Using VASP with PBEsol, we calculated the refractive index at 589 nm, median optical transition energy and volume per atom of 10 crystals that contain sulfur. The table summarises these values.

```
crystal     structure  refractive index at 589 nm  median optical transition energy (eV)  volume per atom (Å³)
Mg2GaAgS4       I-42m                        2.69                                    6.2                21.707
AlGaTeSeS          Cc                        3.24                                    5.0                26.474
ZnCu2GeS4         I-4                        2.84                                    4.2                18.202
AlAg2BS4          I-4                        3.00                                    5.6                18.115
CaWS4          I4_1/a                        3.65                                    3.5                23.357
Ga4InAg3S8       P4/m                        3.45                                    4.1                20.175
Be4SO3           Imma                        2.04                                    9.9                 8.929
ScCuS2          P-4m2                        4.48                                    3.7                20.320
Ga2S3              Cc                        2.92                                    5.7                21.230
YCuS2           P-4m2                        3.66                                    4.2                22.422
```

Crystals with a higher median optical transition energy mostly have a lower refractive index at 589 nm, although this is a tendency rather than a strict rule. An exception appears with AlAg2BS4 and ZnCu2GeS4. The refractive index at 589 nm of AlAg2BS4 is higher (3.00, against 2.84 for ZnCu2GeS4), even though AlAg2BS4 has the higher median optical transition energy (5.6 eV, against 4.2 eV). For the 3 crystals that contain copper, the mean refractive index at 589 nm comes to 3.66. The remaining crystals average 3.00. The highest refractive index at 589 nm in the table belongs to ScCuS2 (4.48). The lowest refractive index at 589 nm belongs to Be4SO3 (2.04).